The following table gives calculated values of bulk modulus, elastic constant C33, Debye temperature and shear modulus for 10 crystals of space group P3m1 that contain ruthenium. All values were obtained with PET-OMat-S in UPET.

<table>
<tr><th>crystal</th><th>bulk modulus (GPa)</th><th>C33 (GPa)</th><th>elastic Debye temperature (K)</th><th>shear modulus (GPa)</th></tr>
<tr><td>RuW3N4</td><td>265</td><td>610.00</td><td>346</td><td>68.3</td></tr>
<tr><td>NiRhRu2</td><td>250</td><td>444.32</td><td>452</td><td>117.9</td></tr>
<tr><td>Co5Ir5Ru2</td><td>241</td><td>427.84</td><td>405</td><td>127.8</td></tr>
<tr><td>NiRhRu</td><td>239</td><td>447.01</td><td>474</td><td>126.4</td></tr>
<tr><td>CrRuN2</td><td>209</td><td>378.22</td><td>336</td><td>33.4</td></tr>
<tr><td>Co2NiRu</td><td>205</td><td>345.08</td><td>466</td><td>99.8</td></tr>
<tr><td>AgRhRu2</td><td>197</td><td>320.26</td><td>383</td><td>92.5</td></tr>
<tr><td>CoIrRuSi6</td><td>165</td><td>213.29</td><td>346</td><td>41.2</td></tr>
<tr><td>CuAgRu</td><td>162</td><td>241.89</td><td>329</td><td>59.9</td></tr>
<tr><td>CuAg2Ru</td><td>139</td><td>201.33</td><td>288</td><td>47.1</td></tr>
</table>

The elastic constant C33 is highest for RuW3N4, at 610.00 GPa, and lowest for CuAg2Ru, at 201.33 GPa. In general, the bulk modulus increases with the elastic constant C33, although the correspondence is not strict.

NiRhRu departs from this trend. Its elastic constant C33 is higher than that of NiRhRu2 (447.01 GPa against 444.32 GPa), yet its bulk modulus is lower (239 GPa against 250 GPa). The mean elastic constant C33 is 254.49 GPa among the 3 crystals that contain silver and 409.39 GPa among those that do not.